**Log entry, crystals of space group R32: mean nearest-neighbour distance and maximum zone-centre phonon frequency without LO shift**

The table below lists the mean nearest-neighbour distance and maximum zone-centre phonon frequency without LO shift of 13 crystals of space group R32, all calculated with PET-OMat-S in UPET.

| crystal | mean nearest-neighbour distance (Å) | max. phonon at Γ, no LO shift (cm⁻¹) |
|---|---|---|
| AlAu5 | 2.90 | 144.5 |
| Mg3S2 | 2.56 | 282.6 |
| Cr3Mo3Ge2 | 2.45 | 272.5 |
| Ba6Pd5O15 | 2.18 | 565.3 |
| TaNb5C6 | 2.14 | 640.8 |
| LiNb2AgO6 | 2.06 | 834.1 |
| BaHfFe2O6 | 2.04 | 686.5 |
| SrHfFe2O6 | 2.03 | 699.7 |
| CrCoO3 | 1.94 | 645.0 |
| Sr2SiCO6 | 1.66 | 1348.7 |
| LiCrC2O6 | 1.47 | 1409.8 |
| LiMnC2O6 | 1.47 | 1369.6 |
| LiFeC2O6 | 1.47 | 1388.0 |

The maximum zone-centre phonon frequency without LO shift and the mean nearest-neighbour distance mostly move in opposite directions here, with a few crystals out of step. Take LiNb2AgO6 (maximum zone-centre phonon frequency without LO shift 834.1 cm⁻¹, mean nearest-neighbour distance 2.06 Å) and CrCoO3 (maximum zone-centre phonon frequency without LO shift 645.0 cm⁻¹, mean nearest-neighbour distance 1.94 Å). The first has the higher maximum zone-centre phonon frequency without LO shift, but its mean nearest-neighbour distance is larger, which goes against the trend.